The table covers 7 crystals of space group P3m1. Its columns give the minimum optical phonon frequency and volume per atom. Every value comes from a calculation with Tersoff in LAMMPS 22 Jul 2025.

```
crystal	min. optical phonon at Γ (cm⁻¹)	volume per atom (Å³)
SiC2	280.42	9.08
Si3Ge	144.29	20.64
Si2Ge	106.54	20.85
SiGe5	93.85	22.16
Si5Ge3	80.85	20.95
SiGe7	74.57	22.28
Si7Ge5	60.28	21.06
```

In most pairs of crystals, the one with the higher minimum optical phonon frequency has the smaller volume per atom. SiGe5 is an exception. Its minimum optical phonon frequency is higher than that of Si5Ge3, 93.85 cm⁻¹ against 80.85 cm⁻¹. Yet its volume per atom is larger, 22.16 Å³ against 20.95 Å³. The minimum optical phonon frequency is highest for SiC2 and lowest for Si7Ge5. The values are 280.42 cm⁻¹ and 60.28 cm⁻¹.